For 8 crystals of four elements I computed the densities with WC. The calculations were carried out in GPAW 26.7.0, and the table summarizes the results. The mean atomic mass is given for reference and comes from the chemical formula, not from any calculation.

```
crystal      structure  density (g/cm³)  mean atomic mass (u)
SrLi4Se2I2      P4/mmm            3.510                  58.6
Cs2NaYCl6        Fm-3m            3.228                  59.0
Li4ZnCd3As4      P-43m            5.199                  60.8
K3NaSe2O6          P-3            3.174                  32.9
Mg3HgSe2S2        P3m1            4.098                  61.9
AlInAsP           Pmm2            4.289                  61.9
TiTaWMo           Cmm2           13.129                 127.2
TiMoSiGe          P3m1            6.699                  61.1
```

The calculated density is lowest for K3NaSe2O6, with 3.174 g/cm³, and highest for TiTaWMo, with 13.129 g/cm³. On the whole, the mean atomic mass rises with the density: where the density is higher, the mean atomic mass is mostly higher too.

An exception is Li4ZnCd3As4: its density of 5.199 g/cm³ is higher than that of Mg3HgSe2S2 (4.098 g/cm³), but its mean atomic mass is lower, 60.8 u compared with 61.9 u. Despite its heavier atoms, Mg3HgSe2S2 has the lower density, because its atoms take up more room than those of Li4ZnCd3As4 (25.10 Å³ against 19.43 Å³ per atom). The mean density is 3.594 g/cm³ among the 3 crystals that contain selenium and 6.509 g/cm³ among those that do not. The present results do not establish that every crystal considered here can be synthesized. Some of them are known only from calculations.